## Calculated ionisation energy, band gap and electron affinity: sheets that contain selenium

Each row holds one of 7 sheets that contain selenium. The columns give ionisation energy, band gap and electron affinity. The values come from calculations with rev-vdW-DF2 in VASP. Before these calculations, all structures were relaxed with PBE+D3(BJ).

```json
[
  {"crystal": "InSe", "form": "2 layers", "ionisation energy (eV)": 5.81, "band gap (eV)": 0.95, "electron affinity (eV)": 4.9},
  {"crystal": "HfSe2", "form": "5 layers", "ionisation energy (eV)": 5.67, "band gap (eV)": 0.33, "electron affinity (eV)": 5.3},
  {"crystal": "WMoSe4", "form": "5 layers", "ionisation energy (eV)": 5.10, "band gap (eV)": 0.85, "electron affinity (eV)": 4.2},
  {"crystal": "MoSe2", "form": "4 layers", "ionisation energy (eV)": 5.16, "band gap (eV)": 0.82, "electron affinity (eV)": 4.3},
  {"crystal": "GaSe", "form": "4 layers", "ionisation energy (eV)": 5.42, "band gap (eV)": 1.04, "electron affinity (eV)": 4.4},
  {"crystal": "Zr2HfSe6", "form": "2 layers", "ionisation energy (eV)": 5.65, "band gap (eV)": 0.28, "electron affinity (eV)": 5.4},
  {"crystal": "Bi2Te2Se", "form": "2 layers", "ionisation energy (eV)": 5.25, "band gap (eV)": 0.46, "electron affinity (eV)": 4.8}
]
```

The ionisation energy ranges from 5.10 eV for WMoSe4 to 5.81 eV for InSe. Crystals with a higher ionisation energy mostly have a larger electron affinity as well. The rule has exceptions. Compare InSe with Zr2HfSe6. The ionisation energy of InSe is higher: 5.81 eV against 5.65 eV. The electron affinity of InSe is smaller: 4.9 eV against 5.4 eV.